Here are 18 crystals of two elements with their formation energy and density of states near the Fermi level. The values come from optB88-vdW calculations run in VASP 6.6.1.

```
crystal,structure,formation energy (eV/atom),DOS within 0.2 eV of the Fermi level (states/eV per atom)
TiC,rock salt,-0.9759,0.1
Ca2N,R-3m,-0.9711,0.3
ZrTe,WC type,-0.9089,0.2
Al3Rh,Cu3Au type,-0.4805,0.3
IrMo,Pmma,-0.3507,0.7
GaIr,Pnma,-0.2823,0.5
Th2In,I4/mcm,-0.2048,1.1
TaRu3,P6_3/mmc,-0.1825,1.3
Ta3Pd,Pm-3n,-0.1471,1.1
Th2Ag,I4/mcm,-0.1000,1.3
Ti3In,P4/mmm,-0.0774,1.8
Ti2Ag,I4/mmm,-0.0743,0.8
NbRe2,I4/mmm,-0.0151,0.8
CoMo,Pmma,-0.0107,1.0
W3Mo5,Im-3m,-0.0031,0.6
Ge3Sn,P3m1,0.0584,0.1
Cu2Ge,P-62m,0.1151,0.3
InMo3,P4/mmm,0.2773,0.7
```

The mean density of states near the Fermi level is 1.2 states/eV per atom among the 3 crystals that contain indium and 0.6 states/eV per atom among the remaining ones. As far as this table goes, the density of states near the Fermi level doesn't follow the formation energy in any consistent way.